### Energy above the bulk, ionisation energy and electron affinity of sheets that contain selenium

Below, 18 sheets that contain selenium are compared by their energy above the bulk, ionisation energy and electron affinity. Every entry is a calculated result, obtained with PBE+D3(BJ) in GPAW 26.7.0.

```
crystal               form  energy above the bulk (J/m²)  ionisation energy (eV)  electron affinity (eV)
TiSn2Se2S4        2 layers                          0.39                    5.81                   5.779
PtSe2             2 layers                          0.72                    4.79                   4.600
Re3Te2Se2Br       2 layers                          0.42                    5.74                   5.024
ZrHfSnSe6         2 layers                          0.40                    5.71                   5.390
Hf4Se5S3      single layer                          0.42                    5.65                   5.031
HfPtSe4           2 layers                          0.44                    5.17                   4.766
Ga2SeS        single layer                          0.30                    6.05                   3.828
Mo3Se2S4      single layer                          0.53                    5.65                   3.980
ScSbTe2Se         2 layers                          0.44                    4.76                   4.624
Bi4Se5S       single layer                          0.40                    5.89                   4.994
GaIn2Se3      single layer                          0.31                    5.92                   4.253
Bi2Se3        single layer                          0.41                    5.91                   4.977
Sb4Te5Se          2 layers                          0.47                    4.67                   4.348
Bi2Sb4Te7Se2      2 layers                          0.44                    4.82                   4.438
Zr2TiSe5S     single layer                          0.47                    5.38                   5.325
Bi2Se2S           3 layers                          0.40                    5.49                   5.095
Re3Se4Cl      single layer                          0.44                    6.32                   5.170
AlAuSe2           2 layers                          0.43                    4.81                   4.264
```

The ionisation energy ranges from 4.67 eV for Sb4Te5Se to 6.32 eV for Re3Se4Cl. The table shows a tendency for the energy above the bulk to decrease as the ionisation energy increases. Re3Se4Cl and Bi2Se2S run against this tendency. Re3Se4Cl has the higher ionisation energy (6.32 eV against 5.49 eV), yet its energy above the bulk is higher (0.44 J/m² against 0.40 J/m²).